Let's start with the table. It holds the effective electron mass and density of 10 crystals of four elements, all computed with r2SCAN+D4 in the unnamed code.

| crystal | structure | electron mass (mₑ) | density (g/cm³) |
|---|---|---|---|
| MgZnIn4O8 | F-43m | 0.2 | 6.35 |
| Mg2CdHg2Te5 | C222 | 0.1 | 5.81 |
| AlGa2InO6 | Cm | 0.3 | 5.72 |
| MgZnCd2Te4 | Pm | 0.1 | 5.23 |
| AlGa3As2P2 | P-1 | 0.2 | 4.30 |
| AlGaTeS2 | Cc | 0.4 | 3.78 |
| Al4SbAs2P | R3m | 0.3 | 3.61 |
| Mg2GaAgS4 | I-42m | 0.2 | 3.37 |
| SeC2S2N2 | Pnma | 0.8 | 2.39 |
| H4CSN2 | P2_1/c | 1.1 | 1.36 |

- As a rough pattern, crystals with a higher density tend to have a smaller effective electron mass, though not every pair follows it.
- MgZnIn4O8 and MgZnCd2Te4 go against the trend. MgZnIn4O8 has the higher density of the two (6.35 g/cm³ versus 5.23 g/cm³), but its effective electron mass of 0.2 mₑ is larger than the 0.1 mₑ we get for MgZnCd2Te4.
- Comparing AlGa2InO6 with Mg2GaAgS4 likewise goes against the trend. With 5.72 g/cm³, AlGa2InO6 has a higher density than Mg2GaAgS4 at 3.37 g/cm³, but AlGa2InO6 ends up with an effective electron mass of 0.3 mₑ, which is larger than the 0.2 mₑ we get for Mg2GaAgS4.
- The density is highest for MgZnIn4O8 (6.35 g/cm³) and lowest for H4CSN2 (1.36 g/cm³).
- If we split the table, the 4 crystals that contain sulfur average 2.73 g/cm³ in density, and the others average 5.17 g/cm³.